Calculations with r2SCAN in the unnamed code gave the bulk modulus, shear modulus and mean nearest-neighbour distance of 14 crystals that contain vanadium, which are collected in this table. The mean atomic mass in the table was not a result of the calculations but followed from the formula.

| crystal | structure | mean atomic mass (u) | bulk modulus (GPa) | shear modulus (GPa) | mean nearest-neighbour distance (Å) |
|---|---|---|---|---|---|
| Ta2VN3 | P-6m2 | 76 | 350 | 253.7 | 2.16 |
| TaV3C4 | Pm-3m | 48 | 320 | 229.8 | 2.12 |
| TaNbV2C4 | P4/mmm | 53 | 315 | 216.8 | 2.15 |
| VW3N4 | P-6m2 | 82 | 384 | 203.5 | 2.15 |
| TiVSi4 | F222 | 35 | 166 | 135.7 | 2.49 |
| VO2 | rutile | 28 | 245 | 123.0 | 1.91 |
| V2AlFe3 | P4/mmm | 49 | 197 | 121.2 | 2.44 |
| VPt3 | Cu3Au type | 159 | 251 | 118.6 | 2.76 |
| Li2NbVO6 | R-3 | 25 | 156 | 111.2 | 1.91 |
| Ta2V2Si4As3P | I4mm | 69 | 167 | 109.2 | 2.54 |
| VO2 | fluorite | 28 | 274 | 98.4 | 2.04 |
| VFeSb | half-Heusler | 76 | 175 | 68.5 | 2.49 |
| V2Fe2BiSb | P-4m2 | 91 | 164 | 49.6 | 2.51 |
| MgTaVO6 | Amm2 | 39 | 65 | 21.4 | 1.79 |

In most cases, a higher shear modulus went with a higher bulk modulus. The tendency did not hold for TiVSi4 and VO2 (fluorite). TiVSi4 had a shear modulus of 135.7 GPa and a bulk modulus of 166 GPa, while VO2 (fluorite) had 98.4 GPa and 274 GPa, so the higher shear modulus came with the lower bulk modulus. No crystal in the table had a bulk modulus above that of VW3N4, which was 384 GPa, or below that of MgTaVO6, which was 65 GPa. These calculations did not establish that all of the crystals can be made. Some of them have been described only on paper.